### Calculated effective hole mass, band gap and effective electron mass for a set of crystals that contain lithium

Using PBE+D3(BJ) within GPAW 26.7.0, we calculated the effective hole mass, band gap and effective electron mass of 6 crystals that contain lithium. The results are collected in the table. Prior to these calculations, all structures had been relaxed using PBE.

| crystal | hole mass (mₑ) | band gap (eV) | electron mass (mₑ) |
|---|---|---|---|
| LiCdPO4 (I-4) | 3.89 | 3.15 | 0.6 |
| Li3PS4 (I-42m) | 1.43 | 2.79 | 1.2 |
| LiAgI2O6 (P3) | 1.75 | 1.99 | 1.1 |
| LiBiO3 (R-3) | 3.42 | 1.20 | 0.4 |
| LiGaC (P6_3/mmc) | 0.33 | 1.13 | 0.3 |
| Li4CdP2 (R-3m) | 0.64 | 0.70 | 0.5 |

A larger band gap is, for the most part, accompanied by a larger effective hole mass. This tendency is not without exceptions. Although Li3PS4 has the larger band gap (2.79 eV against 1.20 eV for LiBiO3), its effective hole mass of 1.43 mₑ is smaller than that of LiBiO3, 3.42 mₑ. Of all entries, LiCdPO4 shows the largest band gap, 3.15 eV, whereas the band gap of Li4CdP2, 0.70 eV, is the smallest.